### Table of band gaps for crystals of space group Cmmm

Calculated values of the band gaps follow for 15 crystals of space group Cmmm. The method is HSE06@PBE, and the program is GPAW 26.7.0. The geometries come from an earlier relaxation with PBEsol. The mean atomic mass is not a calculated result. It follows from the formula.

| crystal | band gap (eV) | mean atomic mass (u) |
|---|---|---|
| Na3TaNb2O9 | 3.7 | 39 |
| KLiTa2O6 | 4.0 | 50 |
| Bi4TeSeO4 | 0.8 | 111 |
| Sr3ZrSn2O9 | 4.4 | 49 |
| SnSiO4 | 4.0 | 35 |
| SiCO4 | 4.2 | 17 |
| Mg2AlTlBr8 | 1.8 | 77 |
| HfTeO4 | 2.3 | 62 |
| TaSbO4 | 1.8 | 61 |
| Mg2AlTlCl8 | 4.4 | 47 |
| Mg2AlTlI8 | 1.0 | 108 |
| SiGe2PbO8 | 2.5 | 42 |
| AuAsF4 | 1.7 | 58 |
| ZrSi3O8 | 5.1 | 25 |
| Sr3Zr2HfO9 | 5.3 | 51 |

A larger band gap generally goes with a lower mean atomic mass. Compare Sr3Zr2HfO9 with SnSiO4: the band gap is 5.3 eV and 4.0 eV, so Sr3Zr2HfO9 has the larger band gap. The mean atomic mass of Sr3Zr2HfO9 (51 u) is nevertheless higher than that of SnSiO4 (35 u). The same deviation also occurs for Sr3ZrSn2O9 and Na3TaNb2O9. With 4.4 eV, Sr3ZrSn2O9 has the larger band gap of the two (Na3TaNb2O9: 3.7 eV), yet its mean atomic mass of 49 u is higher than the 39 u of Na3TaNb2O9.